Table of formation energies for crystals that contain niobium

For 12 crystals that contain niobium, the table gives the formation energies as calculated with PBE in VASP. Unlike the other columns, the mean atomic mass is not a calculated result but follows from the formula.

| crystal | structure | mean atomic mass (u) | formation energy (eV/atom) |
|---|---|---|---|
| Na3NbSe4 | I-43m | 59.72 | -0.965 |
| NbMn10Bi5 | I422 | 105.45 | 0.484 |
| NbZn2 | cubic Laves | 74.56 | -0.156 |
| Zr2NbSiO8 | P-4m2 | 35.95 | -2.691 |
| Ta2NbAl6 | C222 | 68.52 | -0.089 |
| Ti3Nb5C4 | P3m1 | 54.68 | -0.520 |
| Zr3NbC4 | R-3m | 51.83 | -0.857 |
| TiNbAl2Ni4 | P4/mmm | 53.69 | -0.536 |
| NbW | Cmme | 138.37 | -0.038 |
| MgNb2SnO8 | Amm2 | 38.07 | -2.243 |
| NbBiTe2 | P-3m1 | 139.27 | -0.138 |
| NbBiSe4 | Cm | 102.96 | -0.442 |

Of all entries, NbMn10Bi5 shows the highest formation energy (0.484 eV/atom), while Zr2NbSiO8 shows the lowest formation energy (-2.691 eV/atom). The mean atomic mass and the formation energy mostly go up together in this table. The tendency fails for Na3NbSe4 against TiNbAl2Ni4: the mean atomic mass of Na3NbSe4 is higher (59.72 u versus 53.69 u), and still its formation energy is lower (-0.965 eV/atom versus -0.536 eV/atom). Likewise, NbBiTe2 has a higher mean atomic mass than NbMn10Bi5 (139.27 u against 105.45 u), and still its formation energy of -0.138 eV/atom is lower than the 0.484 eV/atom we compute for NbMn10Bi5. On average, the formation energy is -0.032 eV/atom for the 3 crystals that contain bismuth and -0.899 eV/atom for the others.